Listed are 10 crystals that contain sulfur with their density, band gap and maximum zone-centre phonon frequency without LO shift, as calculated by r2SCAN in the unnamed code.

\begin{tabular}{lrrrr}
\hline
crystal & structure & density (g/cm³) & band gap (eV) & max. phonon at Γ, no LO shift (cm⁻¹) \\
\hline
ThGeS & I4/mmm & 8.28 & 0.000 & 260.4 \\
Cd5Te2S3 & R3m & 5.22 & 0.376 & 286.9 \\
Cd2Hg2SeS3 & P3m1 & 6.26 & 0.372 & 287.1 \\
Zn2Sn3S5 & I4/mmm & 4.82 & 0.000 & 311.2 \\
Sn2SeS3 & R-3m & 4.65 & 1.077 & 311.6 \\
CdZnS2 & I-42d & 4.51 & 1.980 & 315.7 \\
SrAg2S2 & I4\_1/amd & 5.11 & 2.494 & 338.8 \\
TiZnCuAgS4 & I-4 & 4.24 & 0.834 & 405.0 \\
Al2Cu2TeS3 & C2 & 4.13 & 1.617 & 425.6 \\
Na2SO4 & Fddd & 2.70 & 5.938 & 1149.8 \\
\hline
\end{tabular}

The maximum zone-centre phonon frequency without LO shift and the density tend to move in opposite directions, a higher maximum zone-centre phonon frequency without LO shift usually being accompanied by a lower density. An exception is seen for SrAg2S2 and Sn2SeS3: SrAg2S2 has the higher maximum zone-centre phonon frequency without LO shift of the two (338.8 cm⁻¹ against 311.6 cm⁻¹), yet its density is higher (5.11 g/cm³ against 4.65 g/cm³).